Crystals that contain selenium: calculated volume per atom and density of states near the Fermi level

The volume per atom and density of states near the Fermi level of 13 crystals that contain selenium have been calculated with PBE+D3(BJ), using GPAW. The results are collected in the following table.

| crystal | structure | volume per atom (Å³) | DOS within 0.2 eV of the Fermi level (states/eV per atom) |
|---|---|---|---|
| GaInTeSe2 | R3m | 24.465 | 0.258 |
| Re2SeS3 | Cm | 17.829 | 0.277 |
| HfVPtSe6 | P3m1 | 21.375 | 0.329 |
| VSnSe3S | P3m1 | 21.645 | 0.339 |
| VAsSe4 | P-6m2 | 20.886 | 0.340 |
| Ti3Te2Se4 | P-3m1 | 21.841 | 0.394 |
| TaNb2Se6 | C2/m | 20.764 | 0.441 |
| NbWSeS3 | P3m1 | 18.581 | 0.459 |
| ZrNbSe4 | P-3m1 | 22.244 | 0.473 |
| TiTeSe | R3m | 23.623 | 0.530 |
| ReTeSe | P-3m1 | 21.167 | 0.734 |
| PtReSe2S2 | P3m1 | 18.451 | 0.761 |
| ReTeSe | R3m | 21.253 | 0.771 |

The density of states near the Fermi level does not follow the volume per atom in any clear way here. Although HfVPtSe6 and ReTeSe (R3m) have almost equal volumes per atom (21.375 Å³ and 21.253 Å³), their densities of states near the Fermi level are clearly different, at 0.329 states/eV per atom and 0.771 states/eV per atom. A mean volume per atom of 19.127 Å³ is found for the 4 crystals that contain sulfur, compared with 21.958 Å³ for the rest. The volume per atom ranges from 17.829 Å³ for Re2SeS3 to 24.465 Å³ for GaInTeSe2.